### Outward shift of the neighbours and maximum gap near the Fermi level of bismuth vacancies, computed values

The table below lists the outward shift of the neighbours and maximum gap near the Fermi level of 6 bismuth vacancies, all calculated with rVV10 in the unnamed code.

\begin{tabular}{lrrrr}
\hline
crystal & crystal structure & defect & mean outward shift of neighbours (Å) & max. gap near the Fermi level (eV) \\
\hline
BiBrO & P4/nmm & Bi vacancy, cell of 23 atoms & 0.23 & 2.2 \\
Bi2SeO5 & Aem2 & Bi vacancy (site 2 of 3), cell of 31 atoms & -0.04 & 1.9 \\
GeBi2Te4 & R-3m & Bi vacancy, cell of 27 atoms & -0.04 & 0.7 \\
BiCl & C2/m & Bi vacancy (5-fold site), cell of 23 atoms & -0.02 & 0.4 \\
GeBi2Sb2Te7 & P3m1 & Bi vacancy (site 1 of 2), cell of 47 atoms & -0.11 & 0.3 \\
SnBiSbTe4 & R-3m & Bi vacancy, cell of 41 atoms & -0.06 & 0.3 \\
\hline
\end{tabular}

In general, a larger maximum gap near the Fermi level goes along with a larger outward shift of the neighbours in this set. The tendency does not hold for every pair. The Bi vacancy in Bi2SeO5 has the larger maximum gap near the Fermi level (1.9 eV against 0.4 eV for the Bi vacancy in BiCl), yet its outward shift of the neighbours of −0.04 Å is smaller than that of the Bi vacancy in BiCl, at −0.02 Å. Of all the crystals in the table, the Bi vacancy in BiBrO shows the largest outward shift of the neighbours (0.23 Å) and the Bi vacancy in GeBi2Sb2Te7 the smallest (−0.11 Å).